**Films that contain yttrium compared by ionisation energy, electron affinity and band gap**

Using CP2K 2026.2, the ionisation energy, electron affinity and band gap of 8 films that contain yttrium were calculated with LDA. The results are set out in the table below. The crystal structures had been relaxed beforehand with another method, PBEsol.

| crystal | crystal structure | film | ionisation energy (eV) | electron affinity (eV) | band gap (eV) |
|---|---|---|---|---|---|
| YScIn2N4(11-20) | R-3m | 6.7 Å | 4.39 | 4.1 | 0.3 |
| YN(110) | rock salt | 3.4 Å | 3.02 | 2.2 | 0.9 |
| YCrO3(001) | Pnma | 7.8 Å | 4.22 | 4.0 | 0.3 |
| YAlN2(11-20) | R-3m | 4.8 Å | 3.52 | 3.2 | 0.3 |
| YGa2InN4(010) | – | 12 Å, Y at the surface | 3.34 | 2.6 | 0.7 |
| YScO3(11-20) | R3c | 11.1 Å | 6.26 | 2.7 | 3.6 |
| Y2Sc2InN5(010) | Immm | 4.7 Å | 3.95 | 3.0 | 1.0 |
| Y2O3(0001) | R-3c | 10.0 Å | 3.91 | 1.4 | 2.5 |

By and large, the electron affinity falls as the band gap rises in this table, so that a larger band gap usually means a smaller electron affinity. Not every pair fits, however. For YScO3(11-20) and YN(110) the band gap is 3.6 eV and 0.9 eV, and the electron affinity is 2.7 eV and 2.2 eV, so the larger band gap here goes with the larger electron affinity. The electron affinity ranges from 1.4 eV for Y2O3(0001) to 4.1 eV for YScIn2N4(11-20).